**Films that contain gallium: ionisation energy and electron affinity**

This table holds the ionisation energy and electron affinity of 11 films that contain gallium. The numbers come from PBEsol calculations run in GPAW.

| crystal | crystal structure | film | ionisation energy (eV) | electron affinity (eV) |
|---|---|---|---|---|
| Al3Ga10C2(0001) | – | 12 Å, Al at the surface | 3.55 | 3.4 |
| GaAlAs2(110) | Pmn2_1 | 7.2 Å | 4.43 | 3.8 |
| GaBSb2(11-20) | P3m1 | 7.9 Å | 4.62 | 4.2 |
| AlGa3Sb4(010) | Cm | 8.7 Å | 4.65 | 4.1 |
| GaIn2SbAs2(11-20) | P3m1 | 8.6 Å | 4.84 | 4.0 |
| Al2Ga4Sb3As3(010) | Cm | 6.3 Å | 4.86 | 4.8 |
| Al2Ga3Sb3As2(010) | Cm | 6.3 Å | 4.93 | 4.9 |
| AlGa2As3(100) | Imm2 | 6.0 Å | 5.15 | 5.0 |
| GaInN2(11-20) | P3m1 | 8.4 Å | 5.46 | 4.7 |
| ZnGa2S4(101) | – | 9 Å, S at the surface | 6.28 | 4.3 |
| GaF3(10-10) | R-3c | 5.7 Å | 9.73 | 6.1 |

Crystals with a higher ionisation energy tend to have a larger electron affinity as well. The trend is not strict. For ZnGa2S4(101) the ionisation energy is 6.28 eV, for Al2Ga3Sb3As2(010) it is 4.93 eV. So ZnGa2S4(101) has the higher ionisation energy. But the electron affinity of ZnGa2S4(101) (4.3 eV) is smaller than that of Al2Ga3Sb3As2(010) (4.9 eV).